# Table of net spin moment per atom and formation energy for crystals of space group P2/m that contain tellurium

This table covers 7 crystals of space group P2/m that contain tellurium. Its columns give the net spin moment per atom and formation energy. The numbers come from PBE+D3(BJ) calculations run in GPAW 26.7.0.

```
crystal     net moment per atom (μB)  formation energy (eV/atom)
VInTe4                          0.15                     -0.1693
NbVSn2Te8                       0.15                     -0.1703
VAlTe4                          0.15                     -0.2408
TiPtTe4                         0.03                     -0.4367
TiVTe4                          0.21                     -0.5007
HfVTe4                          0.23                     -0.5369
ZrHfTaVTe8                      0.14                     -0.5710
```

The net spin moment per atom is largest for HfVTe4. Its value is 0.23 μB. The net spin moment per atom is smallest for TiPtTe4. Its value is 0.03 μB. We looked for a connection between the net spin moment per atom and the formation energy. In this table, none is clearly visible.